**Calculated transverse speed of sound, entropy at 298 K and mean nearest-neighbour distance of crystals of space group Pm-3m**

The table lists the transverse speed of sound, entropy at 298 K and mean nearest-neighbour distance of 10 crystals of space group Pm-3m, as calculated with PET-OMAD-S in UPET 0.3.1.

| crystal | transverse speed of sound (km/s) | entropy at 298 K (J/(K·mol of atoms)) | mean nearest-neighbour distance (Å) |
|---|---|---|---|
| SrPb3Te4 | 1.593 | 53.7 | 3.246 |
| Ca4Te3Se | 2.461 | 39.7 | 3.098 |
| La4AsP3 | 1.802 | 40.4 | 3.019 |
| La3YSe4 | 1.701 | 40.6 | 2.973 |
| Ca3PbSe4 | 2.391 | 39.6 | 2.971 |
| Na8SeS3 | 2.740 | 33.9 | 2.838 |
| LaRh3B | 2.424 | 33.2 | 2.294 |
| Ti3InN | 2.703 | 26.2 | 2.246 |
| LuRh3B | 2.500 | 32.7 | 2.233 |
| ZrTi3N4 | 4.952 | 16.8 | 2.156 |

The entropy at 298 K broadly runs against the transverse speed of sound: where the transverse speed of sound is higher, the entropy at 298 K is mostly lower. An exception is found in Na8SeS3 and LuRh3B: although the transverse speed of sound of Na8SeS3 is higher (2.740 km/s against 2.500 km/s), its entropy at 298 K is higher than that of LuRh3B (33.9 J/(K·mol of atoms) against 32.7 J/(K·mol of atoms)).